Calculated lattice parameter b, lattice parameter a and band gap for crystals of space group P1 that contain oxygen

Calculations with HSE06 in the unnamed code were carried out for 7 crystals of space group P1 that contain oxygen. The table lists the resulting lattice parameter b, lattice parameter a and band gap.

| crystal | b (Å) | a (Å) | band gap (eV) |
|---|---|---|---|
| Ti3GeN4O2 | 5.7771 | 5.334 | 3.58 |
| Ge3Se4O2 | 6.0319 | 5.963 | 2.23 |
| Ge3Se5O | 6.1727 | 6.001 | 1.95 |
| TiGe3N4O2 | 5.6071 | 5.210 | 4.43 |
| ZrTiV2O8 | 4.9385 | 4.632 | 2.24 |
| Ta3VO10 | 5.4817 | 4.829 | 3.62 |
| TaV3O10 | 5.3983 | 4.727 | 3.32 |

The lattice parameter a ranged from 4.632 Å for ZrTiV2O8 to 6.001 Å for Ge3Se5O. Sorted by lattice parameter a, the crystals fell in exactly the same order as sorted by lattice parameter b, without exception.